**Density, elastic constant C11 and shear modulus: crystals that contain antimony**

Below are 19 crystals that contain antimony, each with its density, elastic constant C11 and shear modulus as calculated with PBEsol in VASP.

\begin{tabular}{lrrrr}
\hline
crystal & structure & density (g/cm³) & C11 (GPa) & shear modulus (GPa) \\
\hline
K4BeSb2 & R-3m & 2.456 & 24.98 & 5.5 \\
Na3SbSe4 & I-43m & 4.155 & 36.54 & 5.5 \\
In3SbN2 & I-4m2 & 6.602 & 95.29 & 7.0 \\
Na6BiSb & P-6m2 & 3.284 & 41.09 & 12.0 \\
BaSrSbCl & P4/mmm & 4.444 & 52.72 & 17.5 \\
Ba4Sb2O & I4/mmm & 5.381 & 79.27 & 22.4 \\
LiBeSb & P4/nmm & 4.337 & 121.55 & 23.0 \\
In4SbP3 & I-42m & 5.094 & 84.50 & 28.6 \\
Al5BSb6 & P3m1 & 4.419 & 96.28 & 29.4 \\
LiSbS2 & R-3m & 4.053 & 105.65 & 30.3 \\
Al2SbAs & R3m & 3.994 & 109.60 & 32.9 \\
GeSb2Te2Se2 & R-3m & 6.649 & 96.72 & 33.2 \\
Al2InSbP2 & I-4m2 & 3.934 & 121.58 & 34.8 \\
GdSb & rock salt & 7.879 & 157.74 & 35.2 \\
MgCuSb & half-Heusler & 5.938 & 116.47 & 40.5 \\
Pd7Sb & Fm-3m & 11.877 & 222.59 & 44.3 \\
GaBSbP & P3m1 & 5.097 & 192.61 & 65.2 \\
Li2TaSbO6 & R-3 & 6.506 & 279.74 & 104.5 \\
B4SbP3 & P-43m & 4.125 & 289.44 & 132.1 \\
\hline
\end{tabular}

Crystals with a higher elastic constant C11 mostly have a higher shear modulus too. Compare LiBeSb and GeSb2Te2Se2. The elastic constant C11 of LiBeSb is higher, 121.55 GPa against 96.72 GPa, but its shear modulus is lower: 23.0 GPa against 33.2 GPa. The elastic constant C11 ranges from 24.98 GPa for K4BeSb2 up to 289.44 GPa for B4SbP3. Of the crystals here, 3 contain boron. The elastic constant C11 averages 192.78 GPa among them and 109.13 GPa among the rest.